The following values of gap between filled and empty levels and maximum atomic spin moment were obtained from PBE+D3(BJ) calculations in CP2K for 6 point defects in crystals that contain bromine. Prior to the calculations, each crystal structure had been relaxed with PBEsol.

```
crystal    crystal structure                              defect  gap between filled and empty levels (eV)  max. spin moment of an atom (μB)
Cs2SnBr6               Fm-3m                            16.7% Se                                       0.0                             0.847
La2Br3Cl3                 Pm                            8.33% Se                                       0.6                             0.821
BaBrF                 P4/nmm                            12.5% Te                                       0.0                             0.772
CdSbS2Br                C2/m                            16.7% Si                                       0.3                             0.520
BaIBr                      –  I vacancy, sheet, cell of 35 atoms                                       0.6                             0.330
Sr2H2BrCl               P4mm         H vacancy, cell of 23 atoms                                       0.9                             0.290
```

As a general tendency, the gap between filled and empty levels is smaller where the maximum atomic spin moment is larger. An exception is found in La2Br3Cl3 with 8.33% Se and CdSbS2Br with 16.7% Si: although the maximum atomic spin moment of La2Br3Cl3 with 8.33% Se is larger (0.821 μB against 0.520 μB), its gap between filled and empty levels is larger than that of CdSbS2Br with 16.7% Si (0.6 eV against 0.3 eV).